This table holds 16 point defects in crystals that contain tellurium. The outward shift of the neighbours and maximum gap near the Fermi level shown for each were calculated with PBE+D3(BJ) in VASP 6.6.1.

| crystal | crystal structure | defect | mean outward shift of neighbours (Å) | max. gap near the Fermi level (eV) |
|---|---|---|---|---|
| BiSb3Te4Se2 | R3m | Te vacancy (site 3 of 4), cell of 29 atoms | -0.140 | 0.255 |
| Mo2TeSe2S | P2_1/m | S vacancy, cell of 23 atoms | -0.042 | 0.205 |
| WMoTeS3 | Imm2 | W-on-Mo antisite (site 2 of 2), cell of 24 atoms | 0.000 | 0.205 |
| BiSb3Te5Se | Cm | Sb vacancy (site 2 of 3), cell of 29 atoms | -0.013 | 0.313 |
| GaIn3TeSe3 | P3m1 | Se vacancy (site 3 of 3), cell of 31 atoms | -0.283 | 0.263 |
| ZnPbTeSe | R3m | Se vacancy, cell of 27 atoms | -0.542 | 0.465 |
| Mo2TeSeS2 | P3m1 | Se-on-S antisite (site 1 of 2), −3% biaxial strain in the (0001) plane, cell of 24 atoms | 0.026 | 0.528 |
| WMoTeSe3 | P3m1 | Te-on-Mo antisite, cell of 24 atoms | 0.141 | 0.406 |
| Sc2Sb4Te3Se6 | Cm | Se vacancy (site 5 of 6), cell of 29 atoms | -0.092 | 0.254 |
| W4TeSe7 | Pm | Se vacancy (site 4 of 7), cell of 23 atoms | -0.078 | 0.434 |
| GaInTeSe | R3m | In vacancy, +1% biaxial strain in the (0001) plane, cell of 27 atoms | -0.519 | 0.273 |
| Mo4Te3SeS4 | Pm | Se-on-Te antisite (site 3 of 3), cell of 24 atoms | -0.041 | 0.647 |
| ZnSnTeSe | R3m | Zn vacancy, cell of 27 atoms | -0.538 | 0.656 |
| BiSb3Te6 | R3m | Sb vacancy (site 1 of 3), cell of 29 atoms | -0.064 | 0.326 |
| PbBi4Te7 | P-3m1 | Te-on-Bi antisite (site 2 of 2), cell of 36 atoms | -0.035 | 0.247 |
| As2Te3 | C2/m | As-on-Te antisite (site 3 of 3), cell of 30 atoms | -0.212 | 0.244 |

The largest outward shift of the neighbours in the table belongs to the Te-on-Mo antisite in WMoTeSe3 (0.141 Å), the smallest to the Se vacancy in ZnPbTeSe (-0.542 Å). The outward shift of the neighbours and maximum gap near the Fermi level columns show no clear relation to each other. The 5 crystals that contain molybdenum have a mean outward shift of the neighbours of 0.017 Å. For the others the mean is -0.229 Å.